**Calculated heat capacity at 300 K and shear modulus for crystals that contain nitrogen**

Here are 21 crystals that contain nitrogen. The heat capacity at 300 K and shear modulus in each row come from PET-OMAD-S calculations run in UPET 0.3.1.

```json
[
  {"crystal": "Ti2CN", "structure": "P4/mmm", "isobaric heat capacity at 300 K (J/(K·mol of atoms))": 17.63, "shear modulus (GPa)": 177},
  {"crystal": "LuTi3N4", "structure": "Pm-3m", "isobaric heat capacity at 300 K (J/(K·mol of atoms))": 19.34, "shear modulus (GPa)": 160},
  {"crystal": "NaNO3", "structure": "R-3c", "isobaric heat capacity at 300 K (J/(K·mol of atoms))": 17.98, "shear modulus (GPa)": 15},
  {"crystal": "Al3As2N", "structure": "Cmc2_1", "isobaric heat capacity at 300 K (J/(K·mol of atoms))": 20.43, "shear modulus (GPa)": 48},
  {"crystal": "Ti3AlN4", "structure": "Pm-3m", "isobaric heat capacity at 300 K (J/(K·mol of atoms))": 17.99, "shear modulus (GPa)": 180},
  {"crystal": "GaAlN2", "structure": "Cm", "isobaric heat capacity at 300 K (J/(K·mol of atoms))": 16.74, "shear modulus (GPa)": 107},
  {"crystal": "GaIn3N4", "structure": "Cm", "isobaric heat capacity at 300 K (J/(K·mol of atoms))": 19.40, "shear modulus (GPa)": 58},
  {"crystal": "ScZr3N4", "structure": "Pm-3m", "isobaric heat capacity at 300 K (J/(K·mol of atoms))": 19.42, "shear modulus (GPa)": 155},
  {"crystal": "ZrInN2", "structure": "P4/mmm", "isobaric heat capacity at 300 K (J/(K·mol of atoms))": 21.46, "shear modulus (GPa)": 91},
  {"crystal": "ScIn3N4", "structure": "Pm-3m", "isobaric heat capacity at 300 K (J/(K·mol of atoms))": 21.19, "shear modulus (GPa)": 108},
  {"crystal": "TaMoN", "structure": "P4/nmm", "isobaric heat capacity at 300 K (J/(K·mol of atoms))": 20.48, "shear modulus (GPa)": 160},
  {"crystal": "B4P3N", "structure": "Cm", "isobaric heat capacity at 300 K (J/(K·mol of atoms))": 14.38, "shear modulus (GPa)": 145},
  {"crystal": "ZrHfN2", "structure": "P4/mmm", "isobaric heat capacity at 300 K (J/(K·mol of atoms))": 19.76, "shear modulus (GPa)": 146},
  {"crystal": "Al3P2N", "structure": "Cmc2_1", "isobaric heat capacity at 300 K (J/(K·mol of atoms))": 19.33, "shear modulus (GPa)": 53},
  {"crystal": "AlBAsN", "structure": "R3m", "isobaric heat capacity at 300 K (J/(K·mol of atoms))": 17.02, "shear modulus (GPa)": 88},
  {"crystal": "SrCaZnN2", "structure": "Cmcm", "isobaric heat capacity at 300 K (J/(K·mol of atoms))": 21.81, "shear modulus (GPa)": 37},
  {"crystal": "Hf2TiN3", "structure": "I4/mmm", "isobaric heat capacity at 300 K (J/(K·mol of atoms))": 19.32, "shear modulus (GPa)": 157},
  {"crystal": "TaN", "structure": "I4_1md", "isobaric heat capacity at 300 K (J/(K·mol of atoms))": 19.48, "shear modulus (GPa)": 194},
  {"crystal": "ScGaN2", "structure": "Cm", "isobaric heat capacity at 300 K (J/(K·mol of atoms))": 18.75, "shear modulus (GPa)": 58},
  {"crystal": "Zr2TiN3", "structure": "I4/mmm", "isobaric heat capacity at 300 K (J/(K·mol of atoms))": 19.68, "shear modulus (GPa)": 138},
  {"crystal": "SrCaBrN", "structure": "P2/m", "isobaric heat capacity at 300 K (J/(K·mol of atoms))": 23.65, "shear modulus (GPa)": 33}
]
```

In this table the heat capacity at 300 K and the shear modulus show no clear relation. GaIn3N4 and Hf2TiN3 have nearly the same heat capacity at 300 K, 19.40 J/(K·mol of atoms) and 19.32 J/(K·mol of atoms), but clearly different shear moduli: 58 GPa against 157 GPa. The heat capacity at 300 K ranges from 14.38 J/(K·mol of atoms) for B4P3N up to 23.65 J/(K·mol of atoms) for SrCaBrN.

Whether all of these crystals can be made is not something these calculations show. Some are known only on paper.